## Results for films with (10-10) faces: density of states near the Fermi level, net spin moment per atom and work function

Runs with r2SCAN in the unnamed code give the density of states near the Fermi level, net spin moment per atom and work function of 6 films with (10-10) faces shown below. These calculations use structures relaxed earlier with PBE.

```
crystal             crystal structure                    film  DOS within 0.2 eV of the Fermi level (states/eV per atom)  net moment per atom (μB)  work function (eV)
Mn3Ga2InNi6(10-10)              P-3m1                  10.8 Å                                                        0.6                     1.206                 4.3
Mn3CdTe4(10-10)                 P-3m1                   3.7 Å                                                        0.5                     1.613                 4.7
CoRh(10-10)                      R-3m                   4.6 Å                                                        0.9                     1.625                 4.7
Ni(10-10)                         hcp                  12.9 Å                                                        1.5                     0.738                 4.7
Sc4V3In2N9(10-10)                   –  8 Å, In at the surface                                                        0.2                     0.128                 4.8
NiPd5(10-10)                    P-3m1                   9.6 Å                                                        1.0                     0.482                 4.8
```

Across the table, work functions and net spin moments per atom mostly move in opposite directions. Not every pair follows the rule. The work function of CoRh(10-10) is larger than that of Mn3Ga2InNi6(10-10), 4.7 eV against 4.3 eV, yet its net spin moment per atom, 1.625 μB, is larger than that of Mn3Ga2InNi6(10-10), 1.206 μB.